Mean nearest-neighbour distance and electron affinity of films that contain oxygen

This update covers 14 films that contain oxygen, with the mean nearest-neighbour distance and electron affinity of each calculated with LDA in VASP 6.6.1.

```
crystal           crystal structure                     film  mean nearest-neighbour distance (Å)  electron affinity (eV)
Al3GaO6(0001)                     –   9 Å, Ga at the surface                               1.8067                    2.64
Na3AgO2(111)                      –  13 Å, Ag at the surface                               2.3246                    4.74
GeO2(0001)                   P3_221                    9.4 Å                               1.7357                    5.44
BaCO3(001)                     Pnma                   13.3 Å                               1.5616                    0.74
NbAlO4(010)                    Cmmm                    6.5 Å                               1.8684                    4.47
Ta2O5(010)                     Cmmm                    6.4 Å                               1.9167                    4.06
Mg3Zn2O5(100)                  C2/m                   12.8 Å                               1.9957                    4.22
AlGaO3(001)                    C2/m                   22.0 Å                               1.8304                    5.44
InCuO2(11-20)              P6_3/mmc                    8.2 Å                               1.8744                    4.54
La2AlGaO6(11-20)                R-3                    5.4 Å                               1.9368                    2.90
Na2O(111)                         –  13 Å, Na at the surface                               2.3314                    1.74
Li2HfO3(100)                   C2/m                   14.0 Å                               1.9726                    2.20
Zr2TeSO2(100)                  P2_1                   17.4 Å                               2.2532                    4.56
Al3InO6(0001)                     –   9 Å, In at the surface                               1.8236                    2.77
```

As far as this table goes, the mean nearest-neighbour distance and the electron affinity look unrelated.